# Crystals of space group P-6m2 and their calculated maximum atomic spin moments

The table lists the maximum atomic spin moments of 9 crystals of space group P-6m2, calculated with SCAN in VASP 6.6.1. The calculations used structures previously relaxed with PBEsol. The mean atomic mass follows from the formula alone and was not calculated.

| crystal | mean atomic mass (u) | max. spin moment of an atom (μB) |
|---|---|---|
| HgOs4Pb | 194.8 | 0.810 |
| HgRu4Pb | 135.3 | 1.505 |
| Eu2CuAgSb2 | 119.8 | 6.627 |
| Eu2CuAgAs2 | 104.2 | 6.621 |
| InCo4Bi | 93.3 | 1.758 |
| Eu2CuAgP2 | 89.5 | 6.604 |
| LaZnCo4 | 73.3 | 1.593 |
| Ti6VSiC4 | 34.5 | 1.430 |
| Sc2MnSiN4 | 28.6 | 4.139 |

Within the present data, the maximum atomic spin moment gives no clear indication of the mean atomic mass.